Calculated work function and mean nearest-neighbour distance of single layers

This page gives calculated work function and mean nearest-neighbour distance for 16 single layers. The calculations were done in SIESTA at the LDA level.

<table>
<tr><th>crystal</th><th>work function (eV)</th><th>mean nearest-neighbour distance (Å)</th></tr>
<tr><td>Si</td><td>4.65</td><td>2.2473</td></tr>
<tr><td>Bi3Se4</td><td>4.80</td><td>2.8971</td></tr>
<tr><td>Nb2CS2</td><td>5.71</td><td>2.3163</td></tr>
<tr><td>ZrTaSe4</td><td>5.20</td><td>2.6006</td></tr>
<tr><td>ZrTiTe4</td><td>5.09</td><td>2.7799</td></tr>
<tr><td>ZrSiTe</td><td>4.96</td><td>2.7545</td></tr>
<tr><td>SiSnTe</td><td>5.09</td><td>2.8837</td></tr>
<tr><td>TiSnSe2S2</td><td>5.97</td><td>2.5058</td></tr>
<tr><td>ScPd5I2</td><td>4.55</td><td>2.7130</td></tr>
<tr><td>NbCrTe4</td><td>4.80</td><td>2.6915</td></tr>
<tr><td>HfWTe4</td><td>5.17</td><td>2.7620</td></tr>
<tr><td>ReSeS</td><td>4.50</td><td>2.4365</td></tr>
<tr><td>MnC2S2N2</td><td>4.80</td><td>1.4272</td></tr>
<tr><td>ZrSnSe4</td><td>6.14</td><td>2.6882</td></tr>
<tr><td>CuSe</td><td>5.85</td><td>2.4362</td></tr>
<tr><td>HfSiTe</td><td>4.92</td><td>2.7271</td></tr>
</table>

The mean nearest-neighbour distance ranges from 1.4272 Å for MnC2S2N2 up to 2.8971 Å for Bi3Se4. For these crystals, knowing the work function tells you little about the mean nearest-neighbour distance.